### Crystals of three elements: formation energy, effective hole mass and effective electron mass

The calculations used r2SCAN in the unnamed plane-wave code and cover 7 crystals of three elements. For each, the table gives the formation energy, effective hole mass and effective electron mass.

| crystal | structure | formation energy (eV/atom) | hole mass (mₑ) | electron mass (mₑ) |
|---|---|---|---|---|
| In5BP6 | Cm | -0.2606 | 0.21 | 0.103 |
| Cd5Te4Se | R3m | -0.5943 | 0.22 | 0.096 |
| Al2SbAs | Pmm2 | -0.4155 | 0.24 | 0.235 |
| AlIn3P4 | P-43m | -0.4612 | 0.26 | 0.137 |
| NiMoO4 | Cmcm | -1.8263 | 1.54 | 2.366 |
| Lu3AlO6 | R-3 | -3.7142 | 2.08 | 0.404 |
| YGaO3 | R3c | -2.9551 | 2.21 | 0.468 |

Of all crystals listed, In5BP6 has the highest formation energy (-0.2606 eV/atom), while Lu3AlO6 has the lowest formation energy (-3.7142 eV/atom). On the whole, the formation energy and the effective hole mass move in opposite directions, with a higher formation energy mostly matching a smaller effective hole mass. The tendency does not hold for Al2SbAs and Cd5Te4Se. Although Al2SbAs has a higher formation energy, -0.4155 eV/atom compared with -0.5943 eV/atom, its effective hole mass of 0.24 mₑ is larger than the 0.22 mₑ of Cd5Te4Se.